### A look at band gap and effective hole mass in crystals that contain zinc

Calculations with GLLB-SC in GPAW 26.7.0 give the band gap and effective hole mass of 10 crystals that contain zinc, collected in the table below. The structures themselves come from an earlier relaxation with PBE+D3(BJ). The mean atomic mass is not a result of the calculations. It follows directly from the chemical formula.

| crystal | structure | band gap (eV) | hole mass (mₑ) | mean atomic mass (u) |
|---|---|---|---|---|
| ZrZnI6 | R3 | 2.442 | 0.686 | 115 |
| ZnPbSeS | P3m1 | 0.591 | 0.385 | 96 |
| ZnSnSe2 | R3m | 1.105 | 0.412 | 86 |
| ZnGeBr6 | R3 | 2.537 | 1.177 | 77 |
| Zn2PI | R3m | 1.772 | 0.263 | 72 |
| Zn2AsBr | P2 | 0.999 | 0.304 | 71 |
| MgZnBr4 | P2/m | 5.284 | 1.217 | 68 |
| Zn2BrCl3 | P3m1 | 5.230 | 0.863 | 53 |
| MgZnCl4 | P2/m | 6.906 | 1.486 | 39 |
| ZnSiN2 | R3m | 1.853 | 0.519 | 30 |

By and large, the larger the effective hole mass, the larger the band gap. The tendency has exceptions, among them ZnPbSeS and Zn2PI. Although the effective hole mass of ZnPbSeS is larger, at 0.385 mₑ against 0.263 mₑ, its band gap is smaller: 0.591 eV against 1.772 eV.